Here 9 sheets that contain carbon are set side by side by their layer spacing and minimum direct gap. Every value was computed with PBE+D3(BJ) using VASP.

```
crystal                       form  layer spacing (Å)  minimum direct gap (eV)
H6CNF                     2 layers               4.43                    3.161
HC                        2 layers               4.60                    3.490
Ti2CO2                    2 layers               5.96                    1.026
Ge2CO2                    5 layers               6.22                    1.480
Si3GeC2O4                 2 layers               6.26                    1.747
NbSbC2     turned 180°, Sb over Sb               6.89                    1.187
VSbC2                     2 layers               6.91                    1.035
SiPbCS                    2 layers               7.90                    0.366
GaBiCS                    2 layers               8.02                    0.273
```

The layer spacing and the minimum direct gap tend to pull in opposite directions: where the layer spacing is larger, the minimum direct gap is usually smaller. Not every crystal follows suit. Although Si3GeC2O4 exceeds Ti2CO2 in layer spacing, with 6.26 Å against 5.96 Å, its minimum direct gap of 1.747 eV is larger than that of Ti2CO2, which is 1.026 eV. At one end of the range stands HC, whose minimum direct gap of 3.490 eV is the largest here. At the other end is GaBiCS, with 0.273 eV.